Calculated maximum gap near the Fermi level, distance to the site's neighbours and change in volume per atom of point defects in crystals that contain silicon

The table reports maximum gap near the Fermi level, distance to the site's neighbours and change in volume per atom for 17 point defects in crystals that contain silicon. These values were not measured but calculated, with PBEsol in the unnamed plane-wave code.

| crystal | crystal structure | defect | max. gap near the Fermi level (eV) | mean distance to neighbours (Å) | change in volume (%) |
|---|---|---|---|---|---|
| CdCuAgSiTe4 | I-4 | 12.5% Pb | 0.21 | 3.05 | 2.5 |
| Si3SnC4 | P3m1 | N-doped, −1.5% biaxial strain in the (0001) plane, cell of 32 atoms | 0.31 | 1.94 | -0.3 |
| Cu2SiS3 | Cc | V-doped, cell of 36 atoms | 0.37 | 2.23 | 0.4 |
| Ti2Pt2SiGe | P-4m2 | Ir-doped, cell of 24 atoms | 0.82 | 2.52 | 0.0 |
| Si5SnC6 | P3m1 | Al-doped, cell of 48 atoms | 0.88 | 1.97 | -1.6 |
| Mg2Si2AsP3 | C2 | 6.67% S | 1.12 | 2.44 | -0.5 |
| CdSiP2 | I-42d | Se-doped, cell of 40 atoms | 1.17 | 2.63 | 0.1 |
| ZnSiP2 | I-42d | 10% Sn | 1.19 | 2.48 | 1.8 |
| Si2GeN4 | Pm | 12.5% Bi | 1.71 | 2.13 | 2.1 |
| Si3N4 | Fd-3m | 12.5% C | 1.89 | 1.90 | 2.2 |
| Si2N2O | Cmc2_1 | Nb-doped, cell of 40 atoms | 2.83 | 1.96 | 2.5 |
| MgZnSiO4 | Imma | B-doped, cell of 56 atoms | 2.86 | 1.85 | 0.0 |
| MgZnSi2N4 | Pc | O-doped, cell of 32 atoms | 2.99 | 1.74 | 1.3 |
| ZnSiO3 | Ibam | Mg-doped, cell of 40 atoms | 3.56 | 1.93 | 0.1 |
| ZrSiO4 | I4_1/amd | B-doped, cell of 48 atoms | 4.37 | 1.48 | -1.3 |
| Mg2SiO4 | P-3m1 | 12.5% Na | 4.54 | 2.24 | 2.0 |
| CaLi2SiO4 | I-42m | Ge-doped, cell of 32 atoms | 4.92 | 1.76 | 1.5 |

The change in volume per atom and the distance to the site's neighbours do not appear to be related in any systematic way here. When the table is divided into the 4 crystals that contain nitrogen and the others, mean changes in volume per atom of 2.0 % and 0.4 % are found, respectively.